### Table of calculated electron affinity, ionisation energy and minimum direct gap: sheets that contain oxygen

Calculations with PBE0@PBE in GPAW were carried out for 7 sheets that contain oxygen. The resulting electron affinity, ionisation energy and minimum direct gap are summarized in the table. Prior to these calculations, the structures were relaxed with r2SCAN+D3(BJ).

| crystal | form | electron affinity (eV) | ionisation energy (eV) | minimum direct gap (eV) |
|---|---|---|---|---|
| MgH2O2 | 3 layers | 0.519 | 6.19 | 5.675 |
| CaH2O2 | 3 layers | 0.539 | 6.60 | 6.065 |
| AlHO2 | 5 layers | 0.603 | 7.31 | 6.706 |
| PbO | 3 layers | 2.006 | 5.93 | 4.208 |
| BiClO | single layer | 4.035 | 8.50 | 5.437 |
| AgNO2 | 2 layers | 4.628 | 7.87 | 3.909 |
| Ge2CO2 | 2 layers | 5.008 | 8.74 | 3.730 |

The highest ionisation energy in the table is found for Ge2CO2 (8.74 eV), and the lowest ionisation energy for PbO (5.93 eV). In most cases, the electron affinity is larger where the ionisation energy is higher. Counter to the trend, CaH2O2 shows an electron affinity of 0.539 eV, which is smaller than the 2.006 eV found for PbO, even though CaH2O2 has the higher ionisation energy (6.60 eV against 5.93 eV).